With r2SCAN in the unnamed code, the gap between filled and empty levels and change in volume per atom were calculated for 13 point defects in crystals that contain oxygen. The results are listed in the table.

```
crystal  crystal structure                      defect  gap between filled and empty levels (eV)  change in volume (%)
LiNbO2            P6_3/mmc   V-doped, cell of 32 atoms                                       1.5                 -1.74
LiNbO3                 R3c  Ir-doped, cell of 40 atoms                                       0.0                 -1.04
MgWO4                 P2/c                      25% Cu                                       0.5                 -0.18
PbTiO3                P4mm                     12.5% V                                       1.2                  0.32
Zn2CdO3             Cmc2_1  Ga-doped, cell of 24 atoms                                       0.0                  0.40
NiO                   R-3m  Si-doped, cell of 28 atoms                                       0.0                  0.53
Sr2TiO4             I4/mmm   W-doped, cell of 63 atoms                                       0.1                  0.70
MgZn4O5                R3m                      25% Ga                                       0.0                  2.67
Ca3SiO                Imma                     8.33% S                                       0.4                  2.92
CaTiO3                Pnma   S-doped, cell of 40 atoms                                       2.4                  4.29
Ta2O5                 Pmmn                       5% As                                       1.0                  4.51
Ca2SiO4             I4/mmm                    2.78% Se                                       4.2                  4.67
Y2O3                 P-3m1                    11.1% As                                       0.0                 17.68
```

A clear link between change in volume per atom and gap between filled and empty levels is not seen here. The change in volume per atom ranges from -1.74 % for V-doped LiNbO2 to 17.68 % for Y2O3 with 11.1% As.